The table below lists the elastic constant C12, elastic constant C44 and lattice parameter a of 8 crystals with the bcc structure, all calculated with r2SCAN in VASP 6.6.1.

| crystal | C12 (GPa) | C44 (GPa) | a (Å) |
|---|---|---|---|
| Tl | 29.29 | 9.31 | 3.9147 |
| Co | 168.11 | 156.27 | 2.7986 |
| Ni | 243.77 | 172.67 | 2.7662 |
| As | 62.98 | 27.54 | 3.3439 |
| Sb | 48.65 | 28.13 | 3.7730 |
| Zr | 94.18 | 35.12 | 3.5806 |
| Mg | 39.51 | 35.96 | 3.5496 |
| Cu | 162.48 | 112.70 | 2.8444 |

The lattice parameter a spans from 2.7662 Å for Ni up to 3.9147 Å for Tl. If we compare the lattice parameter a with the elastic constant C12, the one generally rises as the other falls, though not in every case. The tendency does not always hold. For Sb the lattice parameter a is 3.7730 Å, for Mg it is 3.5496 Å. The elastic constant C12 of Sb is 48.65 GPa, which is higher than the 39.51 GPa of Mg.